## Longitudinal speed of sound and bulk modulus for a set of crystals of space group R3m

The table lists the longitudinal speed of sound and bulk modulus of 11 crystals of space group R3m. All values were calculated with SevenNet-l3i5 in SevenNet.

| crystal | longitudinal speed of sound (km/s) | bulk modulus (GPa) |
|---|---|---|
| MgPbSeS | 3.9 | 53.37 |
| GaInP2 | 4.9 | 58.40 |
| Ga4Sb2AsP | 4.0 | 49.89 |
| ScGaCuO4 | 6.7 | 164.65 |
| Zn2Hg3Se2S3 | 3.4 | 51.85 |
| Be2Cd3Te5 | 3.3 | 39.14 |
| HfMoCN | 6.3 | 331.22 |
| Zr2Hf3B4N | 5.8 | 194.34 |
| B4SbAs5 | 4.8 | 90.64 |
| AlInCdO4 | 5.9 | 150.68 |
| TiWCN | 6.5 | 329.15 |

The highest bulk modulus belongs to HfMoCN (331.22 GPa). The lowest bulk modulus belongs to Be2Cd3Te5 (39.14 GPa). In most cases, the bulk modulus is higher where the longitudinal speed of sound is higher. This is a tendency, not a rule. ScGaCuO4 is an exception. Its longitudinal speed of sound is higher than that of HfMoCN (6.7 km/s against 6.3 km/s). Yet its bulk modulus is lower: 164.65 GPa against 331.22 GPa. The 3 crystals that contain nitrogen have a mean bulk modulus of 284.90 GPa. The others have a mean of 82.33 GPa.